For 10 films with (010) faces we have calculated the surface energy and mean nearest-neighbour distance with PET-OMat-S, and the runs were done in UPET. The results are tabulated below.

| crystal | crystal structure | film | surface energy (J/m²) | mean nearest-neighbour distance (Å) |
|---|---|---|---|---|
| Ge2N2O(010) | Cmc2_1 | 8.7 Å | 1.5 | 1.7847 |
| MoSi2C3(010) | Imm2 | 14.5 Å | 1.6 | 1.8668 |
| TaCrN2(010) | Cm | 6.2 Å | 1.3 | 1.9783 |
| NiSi(010) | Pmmn | 6.5 Å | 1.7 | 2.3097 |
| Fe3Co2Ni(010) | Cmmm | 11.7 Å | 2.4 | 2.4335 |
| Nb2Se3(010) | P2_1/m | 6.9 Å | 0.7 | 2.5080 |
| ZrTiSi4(010) | Pmmn | 5.4 Å | 1.6 | 2.5179 |
| NbAl6W(010) | C2/m | 5.8 Å | 1.9 | 2.6749 |
| ZrGe(010) | Pnma | 3.9 Å | 1.5 | 2.6896 |
| Cd3HgTe4(010) | Cm | 9.2 Å | 0.1 | 2.8132 |

As far as this table goes, knowing the surface energy of a crystal tells one little about its mean nearest-neighbour distance. For mean nearest-neighbour distance, the extremes are Cd3HgTe4(010) at 2.8132 Å and Ge2N2O(010) at 1.7847 Å, the former being the largest and the latter the smallest in the set.